For 19 crystals of space group P2/m, I calculated formation energy, density and mean nearest-neighbour distance with PBEsol in VASP 6.6.1, and the table collects them. The column for mean atomic mass doesn't depend on the calculations at all, only on the formula.

| crystal | formation energy (eV/atom) | density (g/cm³) | mean atomic mass (u) | mean nearest-neighbour distance (Å) |
|---|---|---|---|---|
| LuYO3 | -3.608 | 8.021 | 62.4 | 2.2246 |
| ZrNb3O8 | -2.816 | 5.755 | 41.5 | 2.0229 |
| TiW3O8 | -2.234 | 9.245 | 60.6 | 1.9666 |
| SiSn3O8 | -1.945 | 6.398 | 42.7 | 1.9430 |
| Zr3Hf2Ti3N8 | -1.930 | 8.512 | 55.4 | 2.1698 |
| Sc5GaN6 | -1.742 | 4.790 | 31.5 | 2.1991 |
| Hf3CN2 | -1.714 | 13.703 | 95.9 | 2.2534 |
| CaY2Te2Se2 | -1.694 | 4.908 | 90.1 | 2.8842 |
| TaFeSe2O2 | -1.221 | 7.548 | 71.1 | 2.1665 |
| HfTi2VS8 | -1.175 | 4.394 | 48.5 | 2.3796 |
| Y4AlGaIn4N10 | -0.784 | 6.986 | 52.6 | 2.2961 |
| MnCoP4 | -0.629 | 5.261 | 39.6 | 2.2358 |
| InAg7O4 | -0.151 | 7.334 | 77.8 | 2.0819 |
| FeNi2Pt3 | -0.142 | 16.111 | 126.4 | 2.6084 |
| InAgAuSn | -0.116 | 10.101 | 134.6 | 2.8066 |
| Co5Ni | 0.013 | 9.427 | 58.9 | 2.4353 |
| Zn3Al5 | 0.035 | 4.406 | 41.4 | 2.7766 |
| MnFe2Co | 0.079 | 8.681 | 56.4 | 2.4045 |
| Co3PdIr | 0.120 | 12.887 | 95.1 | 2.5102 |

FeNi2Pt3 has the highest density here (16.111 g/cm³), and HfTi2VS8 the lowest (4.394 g/cm³). In general, a higher mean atomic mass comes with a higher density in this table. Compare CaY2Te2Se2 with Zr3Hf2Ti3N8: CaY2Te2Se2 has the higher mean atomic mass, 90.1 u against 55.4 u, while its density of 4.908 g/cm³ is lower than the 8.512 g/cm³ of Zr3Hf2Ti3N8. With 30.50 Å³ per atom against 10.81 Å³, the atoms of CaY2Te2Se2 are spread out more than those of Zr3Hf2Ti3N8. That explains why CaY2Te2Se2 is the less dense crystal even though its atoms are heavier. Another case that goes against the trend is HfTi2VS8 versus MnCoP4. HfTi2VS8 has the higher mean atomic mass (48.5 u against 39.6 u), yet its density of 4.394 g/cm³ is lower than the 5.261 g/cm³ of MnCoP4. The reason HfTi2VS8 is less dense than MnCoP4 despite its heavier atoms is the volume per atom, 18.32 Å³ for HfTi2VS8 against 12.51 Å³ for MnCoP4. Since density is mass divided by that volume, the larger volume wins. For the 3 entries that contain iron, the mean density comes to 10.780 g/cm³. The remaining crystals average 7.633 g/cm³.